This table brings together 10 crystals of space group I-42d that contain nitrogen and reports their Debye temperature, Grüneisen parameter and band gap, which we compute with PBEsol in VASP 6.6.1.

```
crystal  elastic Debye temperature (K)  Grüneisen parameter at 300 K  band gap (eV)
ScInN2                             394                         0.614           1.85
MgGeN2                             619                         0.745           2.60
InAlN2                             549                         0.748           1.37
GaAlN2                             726                         0.773           2.85
GaInN2                             473                         0.787           0.42
TiAlN2                             673                         0.829           0.00
InBN2                              671                         0.928           1.87
LiPN2                              907                         1.108           3.64
NaPN2                              779                         1.126           4.62
CuPN2                              693                         1.563           1.77
```

A higher Debye temperature usually goes with a larger Grüneisen parameter, although the trend is not strict. One exception involves GaAlN2 and InBN2. Although GaAlN2 has the higher Debye temperature, with 726 K against 671 K, its Grüneisen parameter of 0.773 is smaller than that of InBN2, 0.928. The 3 crystals that contain phosphorus have a mean Grüneisen parameter of 1.266, the others one of 0.775. Band gaps calculated with PBEsol are usually smaller than measured ones.